Calculations with HSE06 in the unnamed code gave the mean nearest-neighbour distance, density and bulk modulus shown here. The set covers 8 crystals of space group Pm-3m that contain oxygen.

| crystal | mean nearest-neighbour distance (Å) | density (g/cm³) | bulk modulus (GPa) |
|---|---|---|---|
| La3YO | 2.8133 | 6.2 | 53 |
| Ca3GaO | 2.5974 | 3.1 | 53 |
| La3MgO | 2.7760 | 5.6 | 57 |
| Y3ScO | 2.6443 | 4.7 | 66 |
| Y3InO | 2.5804 | 6.1 | 86 |
| Y3AlO | 2.5517 | 4.9 | 88 |
| Y3GaO | 2.5364 | 5.7 | 89 |
| Sc3CuO | 2.3484 | 4.4 | 109 |

One element changes down a group: Y3AlO 88 GPa, Y3GaO 89 GPa, Y3InO 86 GPa. The bulk modulus does not move in one direction throughout. In most cases, where the mean nearest-neighbour distance is larger, the bulk modulus is lower. Not all pairs follow the trend. La3MgO has a larger mean nearest-neighbour distance than Ca3GaO (2.7760 Å vs. 2.5974 Å). Its bulk modulus is higher, though: 57 GPa vs. 53 GPa. Ca3GaO and Y3InO have nearly the same mean nearest-neighbour distance, 2.5974 Å and 2.5804 Å. Their bulk modulus differs clearly: 53 GPa against 86 GPa.